### Calculated elastic constant C11, density of states near the Fermi level, elastic constant C44 and mean nearest-neighbour distance of crystals with the half-Heusler structure

For 11 crystals with the half-Heusler structure, the elastic constant C11, density of states near the Fermi level, elastic constant C44 and mean nearest-neighbour distance were calculated with PBEsol using VASP 6.6.1, and the results are collected in the following table.

| crystal | C11 (GPa) | DOS within 0.2 eV of the Fermi level (states/eV per atom) | C44 (GPa) | mean nearest-neighbour distance (Å) |
|---|---|---|---|---|
| YCdPb | 59.29 | 0.6 | 8 | 3.01 |
| CaAuAs | 96.96 | 0.1 | 19 | 2.81 |
| NiCuSi | 185.21 | 0.5 | 20 | 2.33 |
| CaAuBi | 92.68 | 0.1 | 31 | 2.97 |
| CaAuSb | 104.39 | 0.1 | 33 | 2.90 |
| FeNiSb | 152.85 | 1.9 | 34 | 2.50 |
| MgAuSn | 111.33 | 0.3 | 35 | 2.78 |
| LiInGe | 90.58 | 0.0 | 40 | 2.72 |
| AlGaCo | 191.23 | 0.6 | 49 | 2.42 |
| NiSiGe | 178.95 | 0.3 | 50 | 2.40 |
| VPtSi | 228.71 | 0.8 | 73 | 2.49 |

The two ends of the range in elastic constant C11 are marked by VPtSi, with 228.71 GPa, and by YCdPb, with 59.29 GPa. Sorting the crystals by elastic constant C11 reveals a general tendency for the mean nearest-neighbour distance to be smaller where the elastic constant C11 is higher.

Comparing CaAuSb with LiInGe shows a departure from the tendency: CaAuSb has the higher elastic constant C11 (104.39 GPa versus 90.58 GPa) but the larger mean nearest-neighbour distance (2.90 Å versus 2.72 Å). The elastic constant C11 is not monotonic along CaAuAs 96.96 GPa, CaAuSb 104.39 GPa, CaAuBi 92.68 GPa, even though one element is simply replaced by the next heavier member of its group.